We calculated the elastic constant C11, entropy at 298 K and elastic constant C12 of 12 crystals of three elements with PET-OMAD-S in UPET 0.3.1. The table collects the results.

| crystal | structure | C11 (GPa) | entropy at 298 K (J/(K·mol of atoms)) | C12 (GPa) |
|---|---|---|---|---|
| HfTa3B8 | P6/mmm | 547 | 15.7 | 102 |
| ScBO3 | R-3c | 328 | 14.1 | 131 |
| NbFeAs | half-Heusler | 295 | 26.7 | 116 |
| Mg3ZnO4 | Pm-3m | 289 | 16.2 | 115 |
| ScPO4 | I4_1/amd | 274 | 14.1 | 40 |
| AlIn2N3 | P3m1 | 239 | 19.2 | 102 |
| AlBP2 | R3m | 174 | 16.6 | 57 |
| MgNiAs | half-Heusler | 159 | 30.3 | 78 |
| La3InN | Pm-3m | 125 | 47.6 | 37 |
| Cd3TeSe2 | P-3m1 | 92 | 47.9 | 42 |
| Ga3InSb4 | P-43m | 70 | 40.6 | 37 |
| Na2CdPb | F-43m | 31 | 47.8 | 23 |

ScBO3 has the highest elastic constant C12 in the table (131 GPa), and Na2CdPb has the lowest elastic constant C12 (23 GPa). As a tendency, a higher elastic constant C12 is found together with a higher elastic constant C11. One exception is ScPO4, whose elastic constant C11 (274 GPa) is higher than that of MgNiAs (159 GPa) while its elastic constant C12 (40 GPa) is lower than that of MgNiAs (78 GPa).